The table below lists density, mean nearest-neighbour distance, effective hole mass and effective electron mass for 13 crystals that contain gallium. These are calculated values, obtained with PBEsol using VASP 6.6.1.

| crystal | structure | density (g/cm³) | mean nearest-neighbour distance (Å) | hole mass (mₑ) | electron mass (mₑ) |
|---|---|---|---|---|---|
| Sc7GaN8 | Pmm2 | 3.7 | 2.06 | 2.28 | 1.847 |
| Mg2AlGa3O8 | Cm | 4.8 | 1.91 | 2.08 | 0.276 |
| LiGaSiO4 | C2/m | 4.2 | 1.74 | 1.63 | 0.411 |
| LiGaSeS | P2/c | 4.5 | 2.50 | 0.56 | 0.379 |
| GaInTeS2 | Imm2 | 4.5 | 2.41 | 0.53 | 0.207 |
| ScGa3In2N6 | P3m1 | 5.9 | 1.99 | 0.48 | 0.141 |
| Al2Ga9InN12 | Cm | 5.8 | 1.93 | 0.45 | 0.185 |
| Al5GaP6 | P3m1 | 2.6 | 2.37 | 0.38 | 0.358 |
| Al3Ga2AsP4 | R3m | 3.3 | 2.37 | 0.31 | 0.334 |
| AlGa4In2P7 | Imm2 | 4.1 | 2.40 | 0.24 | 0.283 |
| Al3Ga2As2P3 | R3m | 3.6 | 2.38 | 0.23 | 0.343 |
| Al3Ga4As7 | R3m | 4.6 | 2.45 | 0.14 | 0.056 |
| AlGa3InAs5 | C2 | 5.1 | 2.48 | 0.08 | 0.031 |

Looking at the density, the range runs from 2.6 g/cm³ for Al5GaP6 up to 5.9 g/cm³ for ScGa3In2N6. On the whole, the effective electron mass goes down as the density goes up: where the density is higher, the effective electron mass is usually smaller.

The trend does not hold everywhere. LiGaSiO4 has a higher density than Al3Ga2AsP4 (4.2 g/cm³ vs. 3.3 g/cm³), and still its effective electron mass (0.411 mₑ) is larger than that of Al3Ga2AsP4 (0.334 mₑ). If you take only the 4 crystals that contain phosphorus, their mean density is 3.4 g/cm³. For the others it is 4.8 g/cm³.